The following table gives calculated values of the transverse speed of sound, Poisson's ratio and volume per atom for 11 crystals of space group Imm2. All calculations were carried out with PET-OMat-S in UPET.

| crystal | transverse speed of sound (km/s) | Poisson's ratio | volume per atom (Å³) |
|---|---|---|---|
| Mg2HgTe3 | 1.50 | 0.35 | 35.275 |
| Ge2Pb5C3 | 1.75 | 0.29 | 24.157 |
| SrEuSiGe3 | 2.01 | 0.30 | 24.257 |
| Ga2InP3 | 3.08 | 0.26 | 22.596 |
| Al3SbAsP | 3.20 | 0.27 | 24.636 |
| ZrHf3N4 | 3.46 | 0.25 | 11.830 |
| Ta5NbC2N4 | 3.67 | 0.26 | 11.760 |
| NbVAsP | 3.69 | 0.26 | 15.779 |
| Ta2W2CN3 | 3.72 | 0.25 | 10.739 |
| ZrHf2Ti2N5 | 3.90 | 0.26 | 11.019 |
| TiSnP2N6 | 4.33 | 0.31 | 13.575 |

Crystals with a higher transverse speed of sound tended to have a smaller volume per atom. An exception was found in Al3SbAsP and Ge2Pb5C3. Although the transverse speed of sound was higher for Al3SbAsP (3.20 km/s) than for Ge2Pb5C3 (1.75 km/s), the volume per atom of Al3SbAsP was larger: 24.636 Å³ against 24.157 Å³. A further exception was NbVAsP. Its transverse speed of sound (3.69 km/s) was higher than that of ZrHf3N4 (3.46 km/s), yet its volume per atom (15.779 Å³) was larger than the 11.830 Å³ found for ZrHf3N4.